## Calculated surface energy, mean nearest-neighbour distance, density of states near the Fermi level and maximum atomic spin moment for films that contain manganese

The following table gathers the surface energy, mean nearest-neighbour distance, density of states near the Fermi level and maximum atomic spin moment of 13 films that contain manganese. All values come from calculations with PBEsol, carried out in GPAW.

| crystal | crystal structure | film | surface energy (J/m²) | mean nearest-neighbour distance (Å) | DOS within 0.2 eV of the Fermi level (states/eV per atom) | max. spin moment of an atom (μB) |
|---|---|---|---|---|---|---|
| CsMnP(100) | P4/nmm | 3.8 Å | 0.7 | 2.5953 | 0.67 | 2.6 |
| MnAlAu2(110) | Heusler | 6.7 Å | 1.2 | 2.7141 | 0.44 | 3.9 |
| Mn2Au5(100) | C2/m | 13.5 Å | 1.5 | 2.7480 | 0.39 | 4.0 |
| MnGa(001) | P2_13 | 9.4 Å | 1.6 | 2.4592 | 0.79 | 3.2 |
| MnAlGe(100) | P4/nmm | 7.7 Å | 1.7 | 2.4775 | 0.67 | 2.5 |
| Mn2SiGe(100) | P2_1 | 13.7 Å | 1.9 | 2.3396 | 0.63 | 2.7 |
| MnZn(110) | CsCl type | 10.4 Å | 1.9 | 2.5412 | 0.78 | 3.3 |
| Mn2Co2SiGe(11-20) | P-6m2 | 7.9 Å | 2.1 | 2.3569 | 0.88 | 2.6 |
| MnRh(110) | CsCl type | 12.7 Å | 2.3 | 2.5569 | 0.97 | 3.6 |
| TaMn2Al(110) | Heusler | 6.3 Å | 2.7 | 2.5402 | 0.94 | 2.2 |
| NbMnP(010) | Pnma | 3.6 Å | 2.8 | 2.3783 | 0.87 | 1.5 |
| MnAlFe2(110) | Heusler | 7.9 Å | 3.0 | 2.3941 | 1.29 | 2.0 |
| MnB(001) | Pnma | 6.1 Å | 3.7 | 1.9157 | 0.77 | 2.2 |

In most cases, a crystal with a higher surface energy has a smaller maximum atomic spin moment, though this should be read as a tendency rather than a strict rule. Looking closely, MnRh(110) and CsMnP(100) do not fit the pattern. The surface energy is 2.3 J/m² for MnRh(110) and 0.7 J/m² for CsMnP(100), while the maximum atomic spin moment is 3.6 μB for MnRh(110) and 2.6 μB for CsMnP(100), so the maximum atomic spin moment of MnRh(110) is larger. The maximum atomic spin moment is largest for Mn2Au5(100), where it reaches 4.0 μB, and smallest for NbMnP(010), where it comes to 1.5 μB.